This screening covered 15 sulfur vacancies. Their maximum shift of a host atom, defect formation energy and outward shift of the neighbours were computed with MACE-MPA-0+D3(BJ) in MACE and are collected in the table.

| crystal | crystal structure | defect | max. shift of a host atom (Å) | defect formation energy (eV) | mean outward shift of neighbours (Å) |
|---|---|---|---|---|---|
| MgZn2Cd3S6 | P3m1 | S vacancy (site 1 of 6), cell of 35 atoms | 0.8 | 3.43 | 0.0 |
| WTeS | P-6m2 | S vacancy, cell of 23 atoms | 0.1 | 3.73 | 0.0 |
| GeSn2Se4S2 | – | S vacancy (next to 2 Ge and 1 Sn), sheet, cell of 26 atoms | 0.3 | 0.85 | 0.3 |
| NaS | P-62m | S vacancy (site 2 of 2), cell of 35 atoms | 0.3 | 0.99 | −0.2 |
| SiS2 | Ibam | S vacancy, cell of 35 atoms | 0.3 | 3.02 | −0.1 |
| ZrHf3Se3S5 | Pm | S vacancy (site 2 of 5), cell of 23 atoms | 0.1 | 3.88 | 0.1 |
| NbGaSe2S2 | Pm | S vacancy (2-fold site), cell of 23 atoms | 0.9 | 1.64 | 0.6 |
| Na3AgS2 | Ibam | S vacancy, cell of 23 atoms | 0.6 | 3.85 | −0.6 |
| Zn2TeS | R3m | S vacancy, cell of 27 atoms | 0.7 | 3.71 | 0.0 |
| Zn6Te2SeS3 | Pmm2 | S vacancy (site 1 of 3), cell of 23 atoms | 0.8 | 3.44 | 0.0 |
| SrCaTeS | R3m | S vacancy, cell of 27 atoms | 0.1 | 5.17 | 0.1 |
| BaS2 | C2/c | S vacancy, cell of 23 atoms | 0.5 | 0.96 | −0.5 |
| ZrSO | P4/nmm | S vacancy, cell of 47 atoms | 0.2 | 2.91 | 0.0 |
| MoSeS | P3m1 | S vacancy (site 4 of 4), cell of 35 atoms | 0.1 | 3.17 | 0.0 |
| Bi4Te3S3 | C2/m | S vacancy (6-fold site), cell of 29 atoms | 0.1 | 2.07 | −0.1 |

Knowing the maximum shift of a host atom of a crystal in this set tells us little about its defect formation energy. The S vacancy in GeSn2Se4S2 and the S vacancy in SrCaTeS mark the lower and upper limits of the defect formation energy, with 0.85 eV and 5.17 eV respectively. We treat the defects as neutral, with energies for atoms exchanged with the pure elements.